In this table you will find 9 crystals of space group I4/mmm. I computed their density and volume per atom with PBEsol, running VASP.

```
crystal,density (g/cm³),volume per atom (Å³)
YbNi2Ge2,9.281,15.6
K2MgCl4,2.171,26.7
Mg3Ga,2.933,20.2
TaNb2P3,8.029,15.8
HfAlPd2,10.865,16.0
Rb3CoF6,3.766,18.9
EuCo2As2,8.713,16.0
GaIn2Ag12Sn,10.153,17.5
Pt2Rh,18.811,14.5
```

As a rough rule, the larger the volume per atom, the lower the density, with some exceptions. Not every pair fits. For GaIn2Ag12Sn and TaNb2P3 the volume per atom is 17.5 Å³ and 15.8 Å³, the density 10.153 g/cm³ and 8.029 g/cm³, so GaIn2Ag12Sn has the higher density in spite of its larger volume per atom.

The larger volume per atom of GaIn2Ag12Sn would suggest a lower density, but its atoms are heavier on average (107 u against 77 u for TaNb2P3). That is what makes GaIn2Ag12Sn the denser of the two. If we sort the table by volume per atom, Pt2Rh comes at one end with 14.5 Å³ and K2MgCl4 at the other with 26.7 Å³.